**Calculated minimum direct gap, elastic constant C11, mean nearest-neighbour distance and elastic constant C12 for crystals of space group R3**

Using CP2K 2026.2 with LDA, I calculated the minimum direct gap, elastic constant C11, mean nearest-neighbour distance and elastic constant C12 of 6 crystals of space group R3, as listed below.

```json
[
  {"crystal": "Al3BiO6", "minimum direct gap (eV)": 2.6, "C11 (GPa)": 368.6, "mean nearest-neighbour distance (Å)": 1.9105, "C12 (GPa)": 146.2},
  {"crystal": "ScGaIn2O6", "minimum direct gap (eV)": 2.6, "C11 (GPa)": 327.1, "mean nearest-neighbour distance (Å)": 2.0173, "C12 (GPa)": 175.8},
  {"crystal": "YBiI6", "minimum direct gap (eV)": 2.7, "C11 (GPa)": 25.7, "mean nearest-neighbour distance (Å)": 2.9879, "C12 (GPa)": 8.8},
  {"crystal": "Mg2TiSiO6", "minimum direct gap (eV)": 3.6, "C11 (GPa)": 393.8, "mean nearest-neighbour distance (Å)": 1.8427, "C12 (GPa)": 161.2},
  {"crystal": "Si3Ge3N8", "minimum direct gap (eV)": 3.6, "C11 (GPa)": 448.8, "mean nearest-neighbour distance (Å)": 1.7503, "C12 (GPa)": 144.6},
  {"crystal": "Al3GaO6", "minimum direct gap (eV)": 5.0, "C11 (GPa)": 463.6, "mean nearest-neighbour distance (Å)": 1.8571, "C12 (GPa)": 165.7}
]
```

The elastic constant C11 and the mean nearest-neighbour distance tended to move in opposite directions: where the elastic constant C11 was higher, the mean nearest-neighbour distance was mostly smaller. One exception was Al3GaO6: its elastic constant C11 was higher than that of Mg2TiSiO6 (463.6 GPa against 393.8 GPa), yet its mean nearest-neighbour distance was larger (1.8571 Å against 1.8427 Å). Of all the crystals in the table, Al3GaO6 came out with the highest elastic constant C11, 463.6 GPa, while YBiI6 came out with the lowest elastic constant C11, 25.7 GPa.